Table of band gap, maximum zone-centre phonon frequency without LO shift, lattice parameter a and minimum optical phonon frequency for crystals of space group I-42m that contain selenium

8 crystals of space group I-42m that contain selenium with their band gap, maximum zone-centre phonon frequency without LO shift, lattice parameter a and minimum optical phonon frequency, calculated with r2SCAN in the unnamed code.

| crystal | band gap (eV) | max. phonon at Γ, no LO shift (cm⁻¹) | a (Å) | min. optical phonon at Γ (cm⁻¹) |
|---|---|---|---|---|
| ZrZnCu2Se4 | 0.999 | 262 | 5.74 | 53 |
| Cu2AgAsSe4 | 0.000 | 239 | 5.80 | 24 |
| ZnCu2PbSe4 | 0.000 | 219 | 5.79 | 56 |
| ZnAl2Se4 | 2.688 | 408 | 5.45 | 92 |
| MgCu2SnSe4 | 0.224 | 296 | 5.80 | 57 |
| CdAu2GeSe4 | 0.000 | 248 | 5.94 | −32 |
| Li2CdGeSe4 | 1.876 | 356 | 5.81 | 56 |
| Mg2GaAgSe4 | 2.000 | 282 | 6.01 | 47 |

Crystals with a larger band gap mostly have a higher maximum zone-centre phonon frequency without LO shift. For ZrZnCu2Se4 the band gap is larger than for MgCu2SnSe4 (0.999 eV, 0.224 eV), but the maximum zone-centre phonon frequency without LO shift is lower (262 cm⁻¹, 296 cm⁻¹). Crystals that contain copper (4 of them) average 0.306 eV in band gap, against 1.641 eV for the others. Any negative frequency in the table represents an imaginary phonon mode, meaning that the structure cannot be stable in this form.